# Volume per atom and density in a set of elemental crystals

The table below lists the volume per atom and density of 10 elemental crystals, all calculated with PBE in the unnamed plane-wave code.

| crystal | volume per atom (Å³) | density (g/cm³) |
|---|---|---|
| S (Cmcm) | 30.57 | 1.7 |
| Lu (hcp) | 29.18 | 10.0 |
| As (Cmmm) | 20.08 | 6.2 |
| Ag (I4/mmm) | 17.83 | 10.0 |
| Ba (P-6m2) | 75.65 | 3.0 |
| W (I4/mmm) | 16.49 | 18.5 |
| Re (P6_3/mmc) | 14.96 | 20.7 |
| Ge (R32) | 23.63 | 5.1 |
| Ba (hcp) | 61.24 | 3.7 |
| V (fcc) | 13.90 | 6.1 |

On the whole, the density goes down as the volume per atom goes up: where the volume per atom is larger, the density tends to be lower. Lu and V go against this. Although Lu has the larger volume per atom of the two, 29.18 Å³ against 13.90 Å³, its density is higher, 10.0 g/cm³ against 6.1 g/cm³. Because density equals the mean atomic mass over the volume per atom, a crystal with more room per atom can still be the denser one if its atoms are heavy enough. This is what happens for Lu, whose atoms average 175 u, against 51 u for V.